**Electron affinity and minimum direct gap across single layers**

The electron affinity and minimum direct gap in this table come from PBE0@PBE calculations in GPAW 26.7.0 and cover 20 single layers. Structure relaxation was done earlier with PBE+D3(BJ), and I kept those structures here.

<table>
<tr><th>crystal</th><th>electron affinity (eV)</th><th>minimum direct gap (eV)</th></tr>
<tr><td>SnSe2</td><td>4.727</td><td>2.5</td></tr>
<tr><td>HfPtS4</td><td>4.643</td><td>2.7</td></tr>
<tr><td>ZrHfSeS3</td><td>4.456</td><td>2.4</td></tr>
<tr><td>ZrHf3Se4S4</td><td>4.338</td><td>2.2</td></tr>
<tr><td>Bi2Te2S</td><td>3.994</td><td>2.4</td></tr>
<tr><td>BiSb3Te4Se2</td><td>3.869</td><td>1.9</td></tr>
<tr><td>InSe</td><td>3.813</td><td>3.1</td></tr>
<tr><td>In8Te2Se5S</td><td>3.731</td><td>2.9</td></tr>
<tr><td>BiSbBr6</td><td>3.643</td><td>4.1</td></tr>
<tr><td>Sb2S3</td><td>3.626</td><td>2.6</td></tr>
<tr><td>GaTeCl</td><td>3.583</td><td>4.0</td></tr>
<tr><td>Sb2Te3</td><td>3.544</td><td>1.8</td></tr>
<tr><td>BiSbI6</td><td>3.380</td><td>3.8</td></tr>
<tr><td>SiGeP2</td><td>3.274</td><td>3.2</td></tr>
<tr><td>PbI2</td><td>3.181</td><td>4.3</td></tr>
<tr><td>CdBiClO2</td><td>3.163</td><td>5.1</td></tr>
<tr><td>Ga2SeS</td><td>3.121</td><td>3.9</td></tr>
<tr><td>ZnCdCl4</td><td>2.990</td><td>6.2</td></tr>
<tr><td>MgCdCl4</td><td>2.836</td><td>6.5</td></tr>
<tr><td>AuBr</td><td>2.677</td><td>3.6</td></tr>
</table>

Of all entries, SnSe2 has the largest electron affinity, at 4.727 eV, and AuBr has the smallest, at 2.677 eV. Sorting by electron affinity puts the crystals roughly, but not exactly, in order of falling minimum direct gap. HfPtS4 does not fit the trend. Compared with Sb2Te3, its electron affinity is larger (4.643 eV against 3.544 eV), while its minimum direct gap is larger (2.7 eV against 1.8 eV). Mean electron affinity: 4.479 eV for the 3 crystals that contain hafnium, 3.480 eV for all others. With almost equal electron affinities, 3.583 eV for GaTeCl and 3.544 eV for Sb2Te3, the two still differ clearly in minimum direct gap: 4.0 eV against 1.8 eV.